### Results for crystals of space group R-3m that contain aluminium: minimum optical phonon frequency and elastic constant C13

Using UPET at the PET-OMat-S level, we calculated the minimum optical phonon frequency and elastic constant C13 of 10 crystals of space group R-3m that contain aluminium. The values are listed below.

| crystal | min. optical phonon at Γ (cm⁻¹) | C13 (GPa) |
|---|---|---|
| AlNi2PtIr4 | 65 | 150 |
| MnAl2Pt4Ru | 47 | 129 |
| Al2CoCu3 | 61 | 92 |
| Ta6Al7 | 78 | 87 |
| Sc7AlN8 | 82 | 86 |
| LiAl2CuPd4 | 95 | 85 |
| TiAl4Co | 163 | 85 |
| Al2Co2Ag | 53 | 72 |
| TiNbAl2 | 60 | 63 |
| Al2PCl | -87 | 36 |

AlNi2PtIr4 has the highest elastic constant C13 in the table, at 150 GPa, whereas the lowest elastic constant C13 belongs to Al2PCl, at 36 GPa. Knowing the minimum optical phonon frequency of a crystal in this table tells us little about its elastic constant C13.

When reading the phonon frequencies, treat any negative value as an imaginary frequency. Such a frequency indicates that this form of the structure is not stable.